So what's in the table: 8 single layers, with ionisation energy and minimum direct gap for each, worked out using PW91 in Quantum ESPRESSO 7.5. The atomic positions and cells were relaxed with PBE first.

```
crystal	ionisation energy (eV)	minimum direct gap (eV)
ZrTeSe	4.948	0.742
Sn2BrN	5.494	0.794
HfTiSe4	5.577	0.161
Hf2TiSe2S4	5.838	0.396
ZrSnS4	6.642	0.819
HfSnS4	6.661	0.959
SnPbF8	10.440	2.538
TiSnF8	10.810	3.936
```

Roughly speaking, crystals with a larger minimum direct gap tend to have a higher ionisation energy too. It doesn't hold for ZrTeSe compared with HfTiSe4. Its minimum direct gap is larger (0.742 eV against 0.161 eV), yet its ionisation energy, at 4.948 eV, is lower than that of HfTiSe4, at 5.577 eV. Sn2BrN and Hf2TiSe2S4 don't follow it either: Sn2BrN has the larger minimum direct gap, 0.794 eV to 0.396 eV for Hf2TiSe2S4, but an ionisation energy of 5.494 eV, which is lower than the 5.838 eV of Hf2TiSe2S4. TiSnF8 has the largest minimum direct gap here, 3.936 eV. At the other end is HfTiSe4, with 0.161 eV. The 3 crystals that contain selenium have a mean minimum direct gap of 0.433 eV, the rest 1.809 eV.